Crystals that contain rhenium: mean nearest-neighbour distance and formation energy

This table gives calculated mean nearest-neighbour distance and formation energy for 16 crystals that contain rhenium. The calculations used rev-vdW-DF2 and were run in CP2K. The mean atomic mass comes straight from the formula, not from the calculations.

```
crystal	structure	mean nearest-neighbour distance (Å)	mean atomic mass (u)	formation energy (eV/atom)
NbRe2	I4/mmm	2.73	155	0.004
Re4Te5Se3	Pm	2.64	135	0.052
ReMoTe4	P2_1/m	2.74	132	0.000
ReTeS	R3m	2.52	115	-0.043
ReW3Se8	Pmm2	2.54	114	-0.414
Re4TeSe4S3	Pm	2.46	107	-0.246
ReSeS	P6_3mc	2.45	99	-0.254
ReAsF	P-6m2	2.49	93	-0.114
TiReTe2S2	P3m1	2.54	92	-0.562
NbReSe3S	P3m1	2.53	91	-0.555
Re2SeS3	P3m1	2.43	91	-0.349
Nb3ReSe4S4	P3m1	2.51	76	-0.855
ReMoS4	Pmma	2.39	68	-0.799
ReMoS4	P2_1/m	2.39	68	-0.807
ZrReS4	P-6m2	2.49	68	-0.966
ReMo3S8	P-6m2	2.42	61	-0.890
```

The mean nearest-neighbour distance of ReTeS (2.52 Å) is close to that of Nb3ReSe4S4 (2.51 Å). Their mean atomic mass, however, differs clearly, at 115 u against 76 u. On the whole, the mean nearest-neighbour distance and the mean atomic mass rise together, though not in every case. Compare NbReSe3S and Re4TeSe4S3. The mean nearest-neighbour distance is 2.53 Å for NbReSe3S and 2.46 Å for Re4TeSe4S3, so NbReSe3S has the larger mean nearest-neighbour distance. Still, its mean atomic mass of 91 u is lower than the 107 u of Re4TeSe4S3. Nb3ReSe4S4 and ReSeS break the pattern too. With 2.51 Å, Nb3ReSe4S4 has the larger mean nearest-neighbour distance of the two, while ReSeS has 2.45 Å. Even so, Nb3ReSe4S4 has the lower mean atomic mass: 76 u, compared with 99 u for ReSeS.

Some of these crystals exist only on paper. Whether the others can all be made is not something these calculations show.